## Crystals that contain barium: calculated band gaps

Calculations with r2SCAN in the unnamed plane-wave code provided the band gaps of the 16 crystals that contain barium listed here. Unlike the other columns, the mean atomic mass requires no calculation beyond the formula.

```
crystal                    mean atomic mass (u)  band gap (eV)
BaMgF4 (Cmc2_1)                              40           8.00
BaLiF3 (cubic perovskite)                    40           7.40
BaBe3 (Fm-3m)                                41           0.00
BaTiO3 (Cm)                                  47           2.59
BaF2 (fluorite)                              58           7.40
Rb2BaS2 (P-3m1)                              74           2.68
BaHfS3 (Pnma)                                82           1.57
BaS (WC type)                                85           2.40
BaS (zinc blende)                            85           3.07
BaMnGe (P4/nmm)                              88           0.00
Ba2SeO (P4/mmm)                              92           1.81
BaNb (Pmm2)                                 115           0.00
BaTe (CsCl type)                            132           1.19
BaRe (CsCl type)                            162           0.00
BaHg (CsCl type)                            169           0.00
BaOs3 (Cu3Au type)                          177           0.00
```

- The mean band gap is 7.60 eV for the 3 crystals that contain fluorine and 1.18 eV for all others.
- As a tendency, the band gap is smaller for the crystals with a higher mean atomic mass.
- BaS (WC type) and BaBe3 run against this tendency. The mean atomic mass is 85 u for BaS (WC type) and 41 u for BaBe3, but the band gap of BaS (WC type), 2.40 eV, is larger than that of BaBe3, 0.00 eV.